### Computed values of minimum direct gaps for crystals of space group R3m

In the following table I have gathered the minimum direct gaps of 12 crystals of space group R3m, which were obtained from MS2 calculations carried out in VASP. The crystal structures used here had already been relaxed with PBEsol before these calculations were carried out. It should be said that the mean atomic mass does not come from the calculations but simply from the formula of each crystal.

<table>
<tr><th>crystal</th><th>mean atomic mass (u)</th><th>minimum direct gap (eV)</th></tr>
<tr><td>MgAlGaO4</td><td>26.43</td><td>3.229</td></tr>
<tr><td>CaTi2PbO6</td><td>43.90</td><td>2.828</td></tr>
<tr><td>SrCaNF</td><td>40.18</td><td>2.065</td></tr>
<tr><td>BaSrNF</td><td>64.49</td><td>1.679</td></tr>
<tr><td>SrPbNF</td><td>81.96</td><td>1.589</td></tr>
<tr><td>Al5SbAs4</td><td>55.64</td><td>1.389</td></tr>
<tr><td>AlIn4AsP4</td><td>68.51</td><td>0.964</td></tr>
<tr><td>GaIn6P7</td><td>69.68</td><td>0.919</td></tr>
<tr><td>SrCdNF</td><td>58.26</td><td>0.711</td></tr>
<tr><td>Zn5TeSe2S2</td><td>67.66</td><td>0.662</td></tr>
<tr><td>YAgSeO</td><td>72.94</td><td>0.551</td></tr>
<tr><td>AlBBiAs</td><td>80.42</td><td>0.530</td></tr>
</table>

Crystals with a higher mean atomic mass tend to have a smaller minimum direct gap, although this is a general tendency and not a strict rule. One exception can be seen when comparing SrPbNF with Zn5TeSe2S2. Although SrPbNF has the higher mean atomic mass (81.96 u against 67.66 u), its minimum direct gap of 1.589 eV is larger than that of Zn5TeSe2S2, which is 0.662 eV. Taking only the 3 crystals that contain oxygen, the mean minimum direct gap is 2.203 eV, while for the remaining crystals it is 1.168 eV. The two ends of the range of minimum direct gap are MgAlGaO4, with the largest minimum direct gap of 3.229 eV, and AlBBiAs, with the smallest minimum direct gap of 0.530 eV.